We calculated the band gap and formation energy of 13 crystals of space group R-3 with PBEsol, using Quantum ESPRESSO 7.5, and collected the results in the table below. We list the mean atomic mass for reference. It is taken from the formula rather than computed.

```
crystal       band gap (eV)  formation energy (eV/atom)  mean atomic mass (u)
MgNi4S6               0.000                     -0.4997                    41
Li8WO6                0.000                     -1.8608                    22
LiBiBr6               0.000                     -0.7218                    87
La3Rh2                0.000                     -0.5978                   125
TiRuBi2O6             0.265                     -1.6116                    66
Li16Ta2P8O            1.785                     -0.8220                    27
Na8HfO6               2.615                     -1.7484                    31
Ga2O3                 2.695                     -1.8701                    37
LiSbO3                2.980                     -1.7128                    35
ScGa3O6               3.324                     -2.3306                    35
KNbO3                 3.971                     -2.5978                    36
Ba2Zr2Hf3O12          4.381                     -3.3932                    62
La2YAlO6              4.392                     -3.4167                    49
```

On the whole, the band gap goes down as the formation energy goes up: where the formation energy is higher, the band gap is mostly smaller. For Li16Ta2P8O against Li8WO6 it works the other way: the higher formation energy belongs to Li16Ta2P8O (-0.8220 eV/atom against -1.8608 eV/atom), but the band gap of Li16Ta2P8O is larger (1.785 eV against 0.000 eV). A good pair to compare is Li8WO6 and Ga2O3. Their formation energies are close, at -1.8608 eV/atom and -1.8701 eV/atom, while their band gaps are well apart, at 0.000 eV and 2.695 eV.